Here are 14 crystals of four elements, each with its volume per atom, transverse speed of sound, shear modulus and maximum zone-centre phonon frequency without LO shift. The numbers come from calculations with PBEsol, run in GPAW 26.7.0.

```
crystal      structure  volume per atom (Å³)  transverse speed of sound (km/s)  shear modulus (GPa)  max. phonon at Γ, no LO shift (cm⁻¹)
MgAl4CdO8        F-43m                10.112                              4.28                80.17                                   801
ZrCu2WO6           R-3                11.143                              2.63                51.22                                   790
YScIn2N4          P2/m                12.581                              3.79                99.21                                   594
KYSn2O6          Fm-3m                12.953                              3.94                91.75                                   850
HfInFeCo         F-43m                14.523                              2.95               101.21                                   233
CaZrSeO2        P4/mmm                18.060                              3.64                59.14                                   450
Mg2AlCuSe4       I-42m                23.688                              2.21                19.43                                   344
Al2GaSbAs2       I-4m2                24.945                              2.84                35.44                                   365
GaCuHg2Se4         I-4                25.096                              1.70                20.23                                   245
Ge2SnTe2Se        P3m1                26.172                              2.13                28.78                                   170
Cd2HgTe2S         Imm2                30.830                              1.50                14.30                                   238
Cd5HgTe3Se3         Cm                31.038                              1.52                14.30                                   181
In3AuSb2Te2      P-4m2                33.420                              1.65                17.65                                   178
CsGeI2Br        P4/mmm                37.814                              1.68                13.41                                    66
```

At the top of the maximum zone-centre phonon frequency without LO shift scale sits KYSn2O6, with 850 cm⁻¹. At the bottom sits CsGeI2Br, with 66 cm⁻¹. The maximum zone-centre phonon frequency without LO shift and the volume per atom mostly pull in opposite directions. A higher maximum zone-centre phonon frequency without LO shift usually comes with a smaller volume per atom. Al2GaSbAs2 and HfInFeCo break the pattern. The maximum zone-centre phonon frequency without LO shift of Al2GaSbAs2, 365 cm⁻¹, is higher than the 233 cm⁻¹ of HfInFeCo. Even so, its volume per atom is larger: 24.945 Å³ against 14.523 Å³.